This page collects calculated values of minimum direct gap, surface energy and ionisation energy for 10 films that contain phosphorus. All calculations were carried out in VASP with PBEsol.

```
crystal         crystal structure    film  minimum direct gap (eV)  surface energy (J/m²)  ionisation energy (eV)
Sr2ZnAsP(100)              Cmc2_1   4.2 Å                    0.374                    0.8                   2.851
RuP4(001)                     P-1  18.6 Å                    0.433                    1.7                   5.084
CdGeP2(11-20)                 R3m   8.0 Å                    0.634                    0.4                   5.121
CdSnP2(110)                 I-42d   6.3 Å                    0.651                    0.7                   5.272
Ga3AsP2(100)                I-4m2   5.8 Å                    0.732                    0.9                   5.194
CaZn2P2(10-11)              P-3m1  12.3 Å                    1.008                    1.0                   4.795
AlP(110)              zinc blende   9.7 Å                    1.241                    1.0                   5.718
AlIn2P3(11-20)               P3m1   8.1 Å                    1.585                    0.7                   5.436
In5SbP4(11-20)                R3m   4.2 Å                    1.756                    0.5                   5.258
LuPO4(110)               I4_1/amd   9.6 Å                    4.702                    1.0                   7.568
```

Among the crystals listed, RuP4(001) has the highest surface energy, at 1.7 J/m², while CdGeP2(11-20) has the lowest, at 0.4 J/m². The ionisation energies and surface energies listed here do not follow each other in any evident way. Although their ionisation energies are almost equal, at 5.084 eV and 5.121 eV, RuP4(001) and CdGeP2(11-20) differ markedly in surface energy: 1.7 J/m² against 0.4 J/m².